# Calculated shortest interatomic distance, band gap and volume per atom of crystals of three elements

Using the unnamed code with LDA, the shortest interatomic distance, band gap and volume per atom were calculated for 10 crystals of three elements, and the table below gives the values. Derived from the formula alone, the mean atomic mass is not a calculated result.

| crystal | shortest distance (Å) | band gap (eV) | volume per atom (Å³) | mean atomic mass (u) |
|---|---|---|---|---|
| CsSnI3 (cubic perovskite) | 3.02 | 0.0 | 43.9 | 126.5 |
| AgInTe2 (chalcopyrite) | 2.71 | 0.0 | 31.9 | 119.5 |
| CdGeAs2 (chalcopyrite) | 2.43 | 0.1 | 24.2 | 83.7 |
| GaCuSe2 (chalcopyrite) | 2.35 | 0.2 | 20.8 | 72.8 |
| KTaO3 (cubic perovskite) | 1.98 | 2.1 | 12.3 | 53.6 |
| ZnGeP2 (chalcopyrite) | 2.32 | 1.0 | 19.2 | 50.0 |
| BaTiO3 (cubic perovskite) | 1.97 | 1.8 | 12.2 | 46.6 |
| ZnSiP2 (chalcopyrite) | 2.24 | 1.1 | 18.3 | 38.9 |
| SrTiO3 (cubic perovskite) | 1.93 | 1.9 | 11.4 | 36.7 |
| LiNbO3 (R3c) | 1.88 | 3.5 | 10.2 | 29.6 |

Without exception, ranking these crystals by shortest interatomic distance gives the same sequence as ranking them by volume per atom. Taken on their own, the 4 crystals that contain oxygen give a mean shortest interatomic distance of 1.94 Å, against 2.51 Å for the rest. CsSnI3 has the largest shortest interatomic distance in the table, 3.02 Å, and LiNbO3 the smallest shortest interatomic distance, 1.88 Å. With LDA, calculated band gaps tend to fall below the measured values.